### Point defects in crystals that contain scandium compared by maximum gap near the Fermi level and change in volume per atom

For 20 point defects in crystals that contain scandium, the maximum gap near the Fermi level and change in volume per atom were calculated with VASP 6.6.1 at the LDA level and are given in the table.

```
crystal     crystal structure                      defect  max. gap near the Fermi level (eV)  change in volume (%)
Sc2Al2InN5                R3m  Zn-doped, cell of 40 atoms                               1.115                 0.688
LaScAlBiO6                 R3  Zn-doped, cell of 40 atoms                               3.022                 1.524
ScGaN2                   R-3m  Si-doped, cell of 28 atoms                               0.281                 7.043
Sc3InN4                  Cmmm  Sn-doped, cell of 32 atoms                               0.651                -0.441
YScGaN3                  P3m1  Pb-doped, cell of 24 atoms                               0.718                 3.392
MgScGaO4                  R3m  Pb-doped, cell of 28 atoms                               1.576                 4.979
Sc3AlIn2N6               C2/m                     8.33% C                               1.166                 0.921
Sc2InN3                  P3m1                     16.7% O                               1.294                 0.138
ScIn3O6                    R3  Zr-doped, cell of 40 atoms                               2.156                 1.393
ScInN2                   Pmmn                      25% Mg                               2.021                -0.748
Sc3In2N5                 Immm  Ti-doped, cell of 30 atoms                               0.804                -0.981
Y3ScO6                     R3  Ca-doped, cell of 30 atoms                               4.464                 0.103
YScAl2N4                 P2/m  Si-doped, cell of 32 atoms                               0.438                -1.065
ScAl2GaO6                  R3  Si-doped, cell of 40 atoms                               4.650                -0.691
YScAlN3                  P3m1  Pb-doped, cell of 24 atoms                               0.322                 0.578
ScAlO3                    R3c  Ge-doped, cell of 40 atoms                               3.743                 2.380
ScNbCo2Sb2                R3m  Hf-doped, cell of 24 atoms                               1.003                 0.107
ScAl5N6                    R3  Pb-doped, cell of 48 atoms                               2.180                 1.671
Sc2AlN3                  Cmcm  Ga-doped, cell of 24 atoms                               0.297                 0.786
Sc4InN5                  R-3m                      25% Ca                               0.776                 5.170
```

Comparing the maximum gap near the Fermi level with the change in volume per atom for these crystals gives no clear relation. The change in volume per atom ranges from -1.065 % for Si-doped YScAl2N4 to 7.043 % for Si-doped ScGaN2.